Unnamed-code calculations with PBEsol provided the Young's modulus, volume per atom and longitudinal speed of sound of the 10 crystals that contain tungsten in the table. The mean atomic mass is determined by the formula and requires no calculation.

\begin{tabular}{lrrrrr}
\hline
crystal & structure & Young's modulus (GPa) & volume per atom (Å³) & longitudinal speed of sound (km/s) & mean atomic mass (u) \\
\hline
WSnO5 & Cm & 162.6 & 12.740 & 5.50 & 54.6 \\
SrW2O6 & C2/m & 126.6 & 13.857 & 4.88 & 61.3 \\
TiIr2WO8 & Immm & 218.9 & 10.722 & 6.30 & 62.0 \\
MgWSe4 & P2/c & 49.4 & 23.073 & 3.59 & 87.3 \\
NbWC & P3m1 & 402.3 & 13.003 & 6.34 & 96.3 \\
Rh2WMo & P4/mmm & 426.4 & 14.350 & 6.16 & 121.4 \\
TaNbRu3W & P4mm & 192.1 & 15.253 & 5.05 & 126.8 \\
AlW2 & Fmmm & 281.6 & 15.345 & 5.15 & 131.6 \\
AlW7 & Cmmm & 347.4 & 15.563 & 5.15 & 164.2 \\
Ta2IrW & Heusler & 305.3 & 16.144 & 4.78 & 184.5 \\
\hline
\end{tabular}

Of the crystals listed, NbWC has the highest longitudinal speed of sound (6.34 km/s) and MgWSe4 the lowest (3.59 km/s). In general, the volume per atom is smaller where the longitudinal speed of sound is higher. Contrary to this tendency, the volume per atom of AlW2 (15.345 Å³) is larger than that of SrW2O6 (13.857 Å³), even though the longitudinal speed of sound of AlW2 (5.15 km/s) is higher than that of SrW2O6 (4.88 km/s).